We calculate the lattice parameter b, lattice parameter c and Drude plasma energy of 9 crystals of space group Pmma with PBEsol in GPAW, and the following table reports the results.

```
crystal  b (Å)  c (Å)  Drude plasma energy (eV)
ZnCu     2.726   4.31                      9.43
ZnAu     3.054   4.49                      9.49
AgAu     2.849   5.00                      7.99
IrW      2.758   4.81                      6.68
TiCu     2.656   4.71                      4.82
CuAu     2.876   4.51                      8.46
PtMo     2.719   4.91                      5.13
MgCd     3.200   5.18                      6.87
AlCu     2.706   4.47                      5.85
```

The lattice parameter b and the Drude plasma energy largely move together: where the lattice parameter b is larger, the Drude plasma energy is usually higher too. MgCd and ZnCu depart from the trend. With a lattice parameter b of 3.200 Å, MgCd exceeds ZnCu (2.726 Å), yet the Drude plasma energy of MgCd, 6.87 eV, is lower than that of ZnCu, 9.43 eV.